The table lists maximum zone-centre phonon frequency without LO shift and lattice parameter a for 7 crystals of the CsCl type. I calculated all values with HISS in the unnamed code.

| crystal | max. phonon at Γ, no LO shift (cm⁻¹) | a (Å) |
|---|---|---|
| TaPd | 96.43 | 3.206 |
| NiSn | 129.55 | 3.138 |
| CuPd | 210.17 | 3.001 |
| NiPt | 235.48 | 2.937 |
| FeCo | 284.09 | 2.869 |
| AlNi | 298.27 | 2.855 |
| CoNi | 259.80 | 2.839 |

Of all entries, AlNi has the highest maximum zone-centre phonon frequency without LO shift (298.27 cm⁻¹) and TaPd the lowest (96.43 cm⁻¹). A larger lattice parameter a tends to go with a lower maximum zone-centre phonon frequency without LO shift, though not in every case. One exception: FeCo has a larger lattice parameter a than CoNi, 2.869 Å against 2.839 Å, but its maximum zone-centre phonon frequency without LO shift is higher, 284.09 cm⁻¹ against 259.80 cm⁻¹.